This table gives calculated values of the electron affinity, band gap, surface energy and ionisation energy for 15 films that contain sulfur. The calculations were carried out with PBEsol in Quantum ESPRESSO 7.5.

```
crystal            crystal structure    film  electron affinity (eV)  band gap (eV)  surface energy (J/m²)  ionisation energy (eV)
PdPtS2(110)                     Pmm2  15.1 Å                   5.295          0.186                    0.8                     5.5
Hg5Se4S(11-20)                   R3m   6.5 Å                   4.638          0.696                    0.2                     5.3
Hg2TeS(11-20)                    R3m   6.6 Å                   4.468          0.738                    0.2                     5.2
LiNbS3(11-20)                    R-3   9.2 Å                   5.488          0.810                    0.4                     6.3
Cd4As2S(11-20)                  P3m1   8.9 Å                   4.269          0.871                    0.2                     5.1
HgS(10-10)                  wurtzite   3.6 Å                   4.482          0.889                    0.2                     5.4
CdHg2S3(11-20)                  P3m1   8.3 Å                   4.719          0.946                    0.3                     5.7
InTlS2(11-20)               P6_3/mmc   5.7 Å                   3.760          1.042                    0.5                     4.8
Pb2SeS(11-20)                   P3m1   4.2 Å                   3.515          1.281                    0.3                     4.8
ZnCd3Se2S2(11-20)                R3m  10.3 Å                   4.334          1.461                    0.3                     5.8
Sc2SeSO(11-20)                P6_3mc   5.3 Å                   3.596          1.516                    0.9                     5.1
BaS(110)                   rock salt  20.2 Å                   2.269          1.592                    0.7                     3.9
Zn2Cd3S5(010)                     Cm   7.9 Å                   4.132          1.872                    0.4                     6.0
Zn4TeS3(11-20)                  P3m1   5.9 Å                   3.530          2.178                    0.4                     5.7
ZnBe3Se2S2(11-20)                R3m   7.2 Å                   3.500          2.462                    0.4                     6.0
```

In this set, LiNbS3(11-20) stands at the top in electron affinity, with 5.488 eV, and BaS(110) at the bottom, with 2.269 eV. Crystals with a larger band gap tend to have a smaller electron affinity, although the relation is not strict. A case that does not fit is that of Zn2Cd3S5(010) and Pb2SeS(11-20). The band gap is 1.872 eV for Zn2Cd3S5(010) and 1.281 eV for Pb2SeS(11-20), and the electron affinity is 4.132 eV and 3.515 eV, so the crystal with the larger band gap here has the larger electron affinity.